This entry records the density of states near the Fermi level, mean nearest-neighbour distance and Fermi velocity of 8 crystals that contain nitrogen. The values came from r2SCAN calculations run in GPAW. Mean atomic mass was not a result of the runs. It was worked out from each formula.

```
crystal  structure  mean atomic mass (u)  DOS within 0.2 eV of the Fermi level (states/eV per atom)  mean nearest-neighbour distance (Å)  mean Fermi velocity (×10⁵ m/s)
ZrHfCN        P3m1                    74                                                      0.286                               2.3005                             5.5
TaNbCN        Pmm2                    75                                                      0.524                               2.2403                             3.8
ZrMoN2      P4/mmm                    54                                                      0.644                               2.2234                             5.0
MoN      rock salt                    55                                                      0.853                               2.1630                             5.9
MoSiN2      P4/mmm                    38                                                      0.564                               2.1345                             5.9
TiMoCN         R3m                    42                                                      0.374                               2.1230                             5.4
TiRuCN         R3m                    44                                                      0.556                               2.0096                             2.9
Cu2NF        P-4m2                    40                                                      0.315                               1.9380                             3.6
```

A higher mean atomic mass tended to go with a larger mean nearest-neighbour distance in this table. One case ran the other way: TiRuCN, with the higher mean atomic mass (44 u against 38 u for MoSiN2), had a mean nearest-neighbour distance of 2.0096 Å, smaller than the 2.1345 Å of MoSiN2. Of the crystals in the table, ZrHfCN had the largest mean nearest-neighbour distance (2.3005 Å) and Cu2NF the smallest mean nearest-neighbour distance (1.9380 Å).